# Films that contain oxygen: ionisation energy, band gap and electron affinity

The table lists the ionisation energy, band gap and electron affinity of 11 films that contain oxygen, calculated with HSE06@PBE in GPAW 26.7.0. All structures used here had first been relaxed with PBEsol.

```
crystal,crystal structure,film,ionisation energy (eV),band gap (eV),electron affinity (eV)
SiO2(001),P4_32_12,7.0 Å,9.45,5.5,4.0
YNbO4(010),C2/c,16.4 Å,8.32,5.3,3.0
GeO2(0001),P3_221,19.0 Å,9.76,5.3,4.5
TaAlO4(010),C2/c,10.0 Å,8.21,5.1,3.1
Zn2Te3O8(001),C2/c,5.8 Å,7.06,4.9,2.2
LaSbO4(010),Pbcn,19.4 Å,6.49,4.4,2.1
Ge2N2O(110),Cmc2_1,19.7 Å,7.55,3.5,4.1
NaLaO2(001),I4_1/amd,11.4 Å,4.26,3.3,1.0
MgZn2O3(010),Imm2,19.4 Å,7.67,3.3,4.4
Y2SO2(11-20),P-3m1,5.6 Å,4.99,3.3,1.7
GaAuO3(010),Cc,18.8 Å,7.30,2.7,4.6
```

Crystals with a larger electron affinity mostly have a higher ionisation energy as well. Compared with SiO2(001), GaAuO3(010) has a larger electron affinity (4.6 eV against 4.0 eV) but a lower ionisation energy (7.30 eV against 9.45 eV), which runs against the trend. The electron affinity ranges from 1.0 eV for NaLaO2(001) to 4.6 eV for GaAuO3(010).